## Point defects in crystals that contain tellurium: defect formation energy, maximum shift of a host atom and outward shift of the neighbours

Included here are 7 point defects in crystals that contain tellurium, each with its defect formation energy, maximum shift of a host atom and outward shift of the neighbours. The calculations were carried out in SevenNet 0.13.0 at the SevenNet-l3i5+D3(BJ) level.

| crystal | crystal structure | defect | defect formation energy (eV) | max. shift of a host atom (Å) | mean outward shift of neighbours (Å) |
|---|---|---|---|---|---|
| ScSnSbTe4 | – | Sn-on-Sb antisite, sheet, cell of 28 atoms | -0.4 | 0.06 | 0.016 |
| BiSb3Te3S3 | Cm | Bi-on-Te antisite (5-fold site), cell of 30 atoms | 0.4 | 0.24 | -0.043 |
| BiSb3Te3Se3 | R3m | Bi-on-Se antisite (next to 3 Bi and 3 Sb), cell of 30 atoms | 1.4 | 0.13 | 0.079 |
| GaIn3TeSe3 | P3m1 | Se vacancy (site 1 of 3), cell of 31 atoms | 1.9 | 0.27 | -0.266 |
| Cd5Te4S | R3m | Te vacancy (site 4 of 4), cell of 29 atoms | 2.3 | 1.11 | -0.596 |
| W3MoTe4S4 | P3m1 | W vacancy (site 2 of 3), cell of 35 atoms | 2.3 | 0.26 | -0.098 |
| CdTe | wurtzite | Cd-on-Te antisite, cell of 36 atoms | 2.8 | 0.16 | 0.078 |

- Across the set, maximum shift of a host atom ranges from 0.06 Å for the Sn-on-Sb antisite in ScSnSbTe4 to 1.11 Å for the Te vacancy in Cd5Te4S.
- On the whole, maximum shift of a host atom and outward shift of the neighbours move in opposite directions: where the maximum shift of a host atom is larger, the outward shift of the neighbours tends to be smaller.
- One counter-example is the Bi-on-Se antisite in BiSb3Te3Se3, whose maximum shift of a host atom of 0.13 Å is larger than the 0.06 Å of the Sn-on-Sb antisite in ScSnSbTe4. Even so, its outward shift of the neighbours is larger, at 0.079 Å compared with 0.016 Å.
- Splitting the table, the 3 crystals that contain sulfur average 0.54 Å in maximum shift of a host atom, and the remainder 0.15 Å.

The pure elements serve as the source and sink of exchanged atoms, and all defects are neutral.